## Crystals of space group Imm2: formation energy, mean nearest-neighbour distance and effective hole mass

The table lists 15 crystals of space group Imm2 with their formation energy, mean nearest-neighbour distance and effective hole mass. Every value comes from my r2SCAN calculations in the unnamed code.

```
crystal       formation energy (eV/atom)  mean nearest-neighbour distance (Å)  hole mass (mₑ)
SrHf2PbO6                          -3.20                               2.1715            1.85
CaHf2PbO6                          -3.18                               2.1518            1.78
SiGeSn2O8                          -2.01                               1.8549            1.40
TiSnP2N6                           -0.52                               1.7101            0.90
Cs3Rb2Ca2As3                       -0.72                               3.4353            0.83
Mg2Zn2CdS5                         -1.22                               2.4056            0.67
YScGaN3                            -1.32                               2.1985            0.51
Mg2Zn2CdSe5                        -1.07                               2.5259            0.48
Mg2Zn2CdTe5                        -0.75                               2.7322            0.38
Al2GaAsP2                          -0.64                               2.3822            0.30
Ga2In3P5                           -0.42                               2.4242            0.20
Si7Ge3                              0.01                               2.3737            0.18
Al2In3As5                          -0.48                               2.5133            0.15
Al2Ga3Sb4As                        -0.28                               2.6087            0.12
In3As2P                            -0.38                               2.5890            0.07
```

The effective hole mass ranges from 0.07 mₑ for In3As2P up to 1.85 mₑ for SrHf2PbO6. I see a general trend: a larger effective hole mass usually comes with a lower formation energy. One case that goes against this is TiSnP2N6 and Mg2Zn2CdSe5: TiSnP2N6 has the larger effective hole mass of the two (0.90 mₑ against 0.48 mₑ), yet its formation energy of -0.52 eV/atom is higher than the -1.07 eV/atom of Mg2Zn2CdSe5.